Listed below are 7 crystals of four elements together with their minimum direct gaps. These values were obtained from calculations with revPBE performed in ABINIT. The atomic positions and cell shapes were taken from an earlier relaxation with r2SCAN. The mean atomic mass required no calculation of the crystal and was obtained from the formula alone.

| crystal | structure | mean atomic mass (u) | minimum direct gap (eV) |
|---|---|---|---|
| AlAgSeS | Cc | 61.5 | 1.691 |
| K6NbSbSe8 | R3 | 67.6 | 1.623 |
| AlCuSeS | Cc | 50.4 | 1.458 |
| K6TaNbSe8 | R3 | 71.3 | 1.942 |
| AlAuSeS | Cc | 83.7 | 2.034 |
| Sr3ZrHf2O9 | P4/mmm | 57.0 | 3.847 |
| Sr3ZrTi2O9 | P4/mmm | 39.6 | 2.141 |

Among these crystals, AlCuSeS had the smallest minimum direct gap (1.458 eV) and Sr3ZrHf2O9 the largest (3.847 eV). Within this set of crystals, the minimum direct gap and the mean atomic mass showed no clear connection. The minimum direct gap increased steadily down the group in the series AlCuSeS 1.458 eV, AlAgSeS 1.691 eV, AlAuSeS 2.034 eV.